**Calculated change in volume per atom, substitution energy and gap between filled and empty levels for lithium-doped crystals**

The table below lists the change in volume per atom, substitution energy and gap between filled and empty levels of 9 lithium-doped crystals, all calculated with HSE06 in the unnamed plane-wave code.

| crystal | crystal structure | defect | change in volume (%) | substitution energy (eV) | gap between filled and empty levels (eV) |
|---|---|---|---|---|---|
| GeO2 | P3_121 | Li-doped, cell of 27 atoms | 4.1 | 7.1 | 1.82 |
| BiFeO3 | R3c | Li-doped, cell of 40 atoms | -2.1 | 1.5 | 1.82 |
| In2O3 | R-3c | Li-doped, cell of 30 atoms | 0.3 | 4.6 | 0.93 |
| B | R-3m | Li-doped, cell of 48 atoms | 0.4 | 4.2 | 0.80 |
| Cu2ZnSnSe4 | I-42m | Li-doped, cell of 40 atoms | 0.5 | -1.6 | 0.79 |
| InGaZnO4 | R3m | Li-doped, cell of 49 atoms | 0.0 | 5.0 | 0.28 |
| PbTiO3 | P4mm | Li-doped, cell of 30 atoms | 1.9 | 8.8 | 0.00 |
| Zn3N2 | Ia-3 | Li-doped, cell of 40 atoms | -0.6 | 0.3 | 0.00 |
| SrTiO3 | I4/mcm | Li-doped, cell of 40 atoms | 1.1 | 12.4 | 0.00 |

In this table, the gap between filled and empty levels and the substitution energy showed no clear relation.

Defects carried no charge in these calculations. Their energies were referenced to the pure elements, which served as the source and sink of the exchanged atoms.